Table of effective hole mass and minimum direct gap, calculated with RPBE in GPAW, covering 7 crystals of four elements. Geometries: taken from a prior relaxation with PBE. Unlike the other columns, the mean atomic mass follows from the formula alone.

```json
[
  {"crystal": "K3BiSbCl9 (P3m1)", "hole mass (mₑ)": 0.96, "minimum direct gap (eV)": 2.9, "mean atomic mass (u)": 54.8},
  {"crystal": "Sc3Al3Ga2N8 (P3m1)", "hole mass (mₑ)": 0.64, "minimum direct gap (eV)": 2.7, "mean atomic mass (u)": 29.2},
  {"crystal": "YAl2GaN4 (Cmmm)", "hole mass (mₑ)": 0.62, "minimum direct gap (eV)": 2.1, "mean atomic mass (u)": 33.6},
  {"crystal": "TiWBi2O8 (C2)", "hole mass (mₑ)": 0.70, "minimum direct gap (eV)": 2.1, "mean atomic mass (u)": 64.8},
  {"crystal": "CsGaTeSe (Fmmm)", "hole mass (mₑ)": 0.57, "minimum direct gap (eV)": 1.9, "mean atomic mass (u)": 102.3},
  {"crystal": "GaCuPCl (R3m)", "hole mass (mₑ)": 0.39, "minimum direct gap (eV)": 1.5, "mean atomic mass (u)": 49.9},
  {"crystal": "Li2TaNbSe6 (R3)", "hole mass (mₑ)": 0.58, "minimum direct gap (eV)": 0.9, "mean atomic mass (u)": 76.2}
]
```

The effective hole mass broadly follows the minimum direct gap: a larger minimum direct gap usually comes with a larger effective hole mass. The trend fails for Sc3Al3Ga2N8 and TiWBi2O8. Although the minimum direct gap of Sc3Al3Ga2N8 is larger (2.7 eV, against 2.1 eV), its effective hole mass is smaller, at 0.64 mₑ against 0.70 mₑ. The largest effective hole mass in the table is that of K3BiSbCl9 (0.96 mₑ), the smallest that of GaCuPCl (0.39 mₑ).